## Comparing point defects in crystals that contain silicon by change in volume per atom, distance to the site's neighbours and maximum gap near the Fermi level

Here are 11 point defects in crystals that contain silicon, each with its change in volume per atom, distance to the site's neighbours and maximum gap near the Fermi level as calculated using PBE in Quantum ESPRESSO 7.5.

```
crystal	crystal structure	defect	change in volume (%)	mean distance to neighbours (Å)	max. gap near the Fermi level (eV)
CdSiO3	R32	Li-doped, cell of 40 atoms	-1.89	1.900	2.014
HfPtSi	half-Heusler	12.5% Co	-1.69	2.528	1.158
SiC	zinc blende	12.5% N	-1.37	1.929	0.829
Si4GeC5	I-4m2	Sb-doped, cell of 50 atoms	1.11	2.086	1.367
SiGe	zinc blende	In-doped, cell of 54 atoms	1.15	2.578	0.443
Hf3Si3N8	R3	6.25% C	1.22	1.912	1.487
Si2N2O	Cmc2_1	Al-doped, cell of 30 atoms	2.03	1.827	4.808
TiSiO4	Cmmm	12.5% F	2.15	2.085	1.602
SiGe2	P3m1	Sb-doped, cell of 24 atoms	3.36	2.641	0.236
Si3N4	I-43d	16.7% Ga	4.64	1.893	3.894
Si3GeO8	Pmmm	12.5% Cl	39.90	2.438	1.896
```

On the whole, crystals with a larger maximum gap near the Fermi level have a smaller distance to the site's neighbours, though the rule is not strict. The comparison of Si3GeO8 with 12.5% Cl with SiC with 12.5% N goes against the trend. With 1.896 eV to 0.829 eV, Si3GeO8 with 12.5% Cl has the larger maximum gap near the Fermi level, but with 2.438 Å to 1.929 Å, its distance to the site's neighbours is the larger of the two. Al-doped Si2N2O has the largest maximum gap near the Fermi level in the table, 4.808 eV, and Sb-doped SiGe2 the smallest maximum gap near the Fermi level, 0.236 eV.